Calculations with r2SCAN in the unnamed plane-wave code gave the density, volume per atom and formation energy of 15 crystals that contain selenium. The table shows the results. Unlike the other columns, the mean atomic mass is not computed. It is fixed by the formula.

| crystal | structure | density (g/cm³) | mean atomic mass (u) | volume per atom (Å³) | formation energy (eV/atom) |
|---|---|---|---|---|---|
| HgSe | rock salt | 9.826 | 139.8 | 23.622 | -0.119 |
| HgPbSeS | P4/mmm | 8.522 | 129.7 | 25.273 | -0.331 |
| In3Ag3Te5Se | Cm | 7.241 | 115.4 | 26.467 | -0.289 |
| Zn2Hg2TeSe2S | P3m1 | 6.649 | 106.2 | 26.523 | -0.459 |
| Cd4HgTe4Se | Imm2 | 6.054 | 124.0 | 34.001 | -0.511 |
| GeSn5Se6 | C2/m | 5.963 | 95.0 | 26.455 | -0.356 |
| GaInAg2Se4 | I-4 | 5.619 | 89.5 | 26.453 | -0.538 |
| ZnCu2SnSe3S | Cm | 5.417 | 72.5 | 22.229 | -0.498 |
| Cd6Se5S | R3 | 5.395 | 91.8 | 28.250 | -0.772 |
| KLaZr2Se6 | P4/mmm | 4.877 | 83.4 | 28.406 | -1.597 |
| Mg7ZnSe8 | Cmmm | 4.437 | 54.2 | 20.288 | -1.337 |
| Cs2TeSeO8 | I-4m2 | 3.932 | 50.0 | 21.131 | -0.852 |
| MgAl4As4Se | R3m | 3.611 | 51.1 | 23.494 | -0.773 |
| Al2GeSe | I-42d | 3.600 | 51.4 | 23.702 | -0.439 |
| Mg2ZnSe2S | Cmc2_1 | 3.526 | 50.7 | 23.861 | -1.308 |

Crystals with a higher density mostly have a higher formation energy as well. Cd6Se5S and Al2GeSe go against this trend. Cd6Se5S has the higher density of the two, 5.395 g/cm³ against 3.600 g/cm³. Yet its formation energy is lower: -0.772 eV/atom against -0.439 eV/atom. KLaZr2Se6 and MgAl4As4Se are another exception. KLaZr2Se6 has the higher density, with 4.877 g/cm³ against 3.611 g/cm³. Yet its formation energy is lower than that of MgAl4As4Se, with -1.597 eV/atom against -0.773 eV/atom. The formation energy is highest for HgSe, at -0.119 eV/atom. It is lowest for KLaZr2Se6, at -1.597 eV/atom. A mean formation energy of -1.139 eV/atom holds for the 3 crystals that contain magnesium. The other crystals have a mean formation energy of -0.563 eV/atom.